**Table of maximum gap near the Fermi level and maximum atomic spin moment for point defects in crystals that contain arsenic**

For 9 point defects in crystals that contain arsenic the maximum gap near the Fermi level and maximum atomic spin moment were computed with r2SCAN, using GPAW, and the results are listed below. Before these calculations, the structures had been relaxed with a different method, PBEsol.

| crystal | crystal structure | defect | max. gap near the Fermi level (eV) | max. spin moment of an atom (μB) |
|---|---|---|---|---|
| Al4As3P | Pmm2 | Al-on-P antisite, −2.4% biaxial strain in the (001) plane, cell of 32 atoms | 0.2 | 0.01 |
| Ga3AsP2 | I-4m2 | P vacancy, cell of 29 atoms | 0.6 | 0.06 |
| K2GeAs2 | Ibam | As vacancy, cell of 29 atoms | 0.5 | 0.08 |
| Al2Ga5As7 | R3m | Ga vacancy (site 4 of 5), cell of 41 atoms | 0.5 | 0.12 |
| GaBAsP | R3m | P vacancy, −1.2% biaxial strain in the (0001) plane, cell of 27 atoms | 0.5 | 0.13 |
| Al2AsP | R3m | As vacancy, cell of 27 atoms | 1.3 | 0.15 |
| Cs2SiAs2 | Ibam | 25% Sn | 0.5 | 0.20 |
| Al2GaAs2P | P3m1 | Ga vacancy, cell of 23 atoms | 1.3 | 0.22 |
| B6As | R-3m | Se-doped, cell of 28 atoms | 1.7 | 0.27 |

The largest maximum atomic spin moment in the table belongs to Se-doped B6As (0.27 μB), and the smallest to the Al-on-P antisite in Al4As3P (0.01 μB). The maximum gap near the Fermi level and the maximum atomic spin moment broadly move together here. A larger maximum gap near the Fermi level usually means a larger maximum atomic spin moment, though not in every case. The trend does not hold everywhere. The P vacancy in Ga3AsP2 has a larger maximum gap near the Fermi level than the P vacancy in GaBAsP (0.6 eV vs. 0.5 eV), and still its maximum atomic spin moment (0.06 μB) is smaller than that of the P vacancy in GaBAsP (0.13 μB).